Using the unnamed code with r2SCAN, we computed the band gap and mean nearest-neighbour distance of 9 crystals of space group C2 that contain oxygen. The table gives the values. The mean atomic mass needed no calculation beyond the formula.

```
crystal       mean atomic mass (u)  band gap (eV)  mean nearest-neighbour distance (Å)
Si2CO6                       18.24            7.1                                1.481
Ge2CO6                       28.14            4.6                                1.540
Sn2CO6                       38.38            2.0                                1.627
HfSi2O6                      36.74            5.8                                1.651
YSc2AlSi4O14                 24.64            4.7                                1.703
LaYSi2O7                     36.00            5.3                                1.752
Ge2SnO6                      40.00            3.3                                1.765
V2MnCdO7                     34.66            1.2                                1.789
K4MoCO6                      30.03            0.8                                1.918
```

The mean nearest-neighbour distance and the band gap mostly moved in opposite directions: where the mean nearest-neighbour distance was larger, the band gap was usually smaller. An exception to this was found in LaYSi2O7 compared with Sn2CO6: 1.752 Å against 1.627 Å for the mean nearest-neighbour distance, which is larger for LaYSi2O7, but 5.3 eV against 2.0 eV for the band gap, which is larger for LaYSi2O7. We saw the same kind of deviation for HfSi2O6 and Ge2CO6. Here HfSi2O6 showed the larger mean nearest-neighbour distance (1.651 Å, compared with 1.540 Å for Ge2CO6), but the band gap computed for HfSi2O6, 5.8 eV, was larger than the 4.6 eV computed for Ge2CO6. Si2CO6 came out with the largest band gap, 7.1 eV, while K4MoCO6 had the smallest band gap, 0.8 eV.